This table covers 10 films that contain selenium. It shows electron affinity, ionisation energy and band gap. These were computed with PBE0@PBE, using GPAW 26.7.0. Geometry: relaxed with PBEsol before the calculations shown here.

```
crystal            crystal structure    film  electron affinity (eV)  ionisation energy (eV)  band gap (eV)
Pb2SeS(11-20)                   R-3m   8.5 Å                     3.0                    5.35            2.4
LiAsSe2(010)                      Cc   5.4 Å                     3.7                    6.17            2.4
Cd2TeSe(11-20)                  P3m1   8.9 Å                     3.5                    6.42            2.9
ZnCd2SeS2(100)                 I-4m2   6.1 Å                     3.4                    6.62            3.2
Zn2SeS(10-10)                 P6_3mc  16.8 Å                     3.2                    6.62            3.4
In2Se3(110)                     Imm2   7.7 Å                     3.9                    6.90            3.0
GaAgSe2(110)                   I-42d   4.2 Å                     3.2                    7.08            3.9
Mg2Zn2SeS3(11-20)               P3m1   7.9 Å                     2.7                    7.21            4.5
MgZnSeS(11-20)                  P3m1   7.9 Å                     2.8                    7.25            4.4
Zn4SeS3(010)                      Cm   3.8 Å                     2.5                    7.40            4.9
```

As a rule, a larger band gap comes with a higher ionisation energy. The rule is not strict. Zn2SeS(10-10) and In2Se3(110) are one exception. The band gap of Zn2SeS(10-10) is larger (3.4 eV against 3.0 eV). But its ionisation energy is lower (6.62 eV against 6.90 eV). Group the crystals. 5 of them contain zinc, with a mean band gap of 4.1 eV. The others give a mean of 2.9 eV.